For 9 crystals of space group Cm, the table gives the minimum direct gap and formation energy as calculated with vdW-DF-cx in SIESTA.

```
crystal    minimum direct gap (eV)  formation energy (eV/atom)
GeSnSe2                      0.209                       -0.41
In4TeSeS2                    0.464                       -0.51
GePbO2                       1.335                       -1.21
GeSnO2                       1.780                       -1.29
ScB2N3                       0.579                       -1.36
GaInO3                       1.043                       -1.75
Na2HfSnO4                    0.520                       -2.07
MgZnO2                       2.020                       -2.31
AlGaO3                       3.135                       -2.56
```

- The data show a broad trend in which the minimum direct gap is smaller where the formation energy is higher.
- The tendency does not hold for GePbO2 and Na2HfSnO4. With a formation energy of -1.21 eV/atom, GePbO2 exceeds Na2HfSnO4 (-2.07 eV/atom) in this respect, but its minimum direct gap of 1.335 eV is larger than that of Na2HfSnO4, which is 0.520 eV.
- AlGaO3 has the largest minimum direct gap in the table (3.135 eV), and GeSnSe2 has the smallest minimum direct gap (0.209 eV).
- Separating the 6 crystals that contain oxygen from the rest gives mean values of minimum direct gap of 1.639 eV and 0.417 eV, respectively.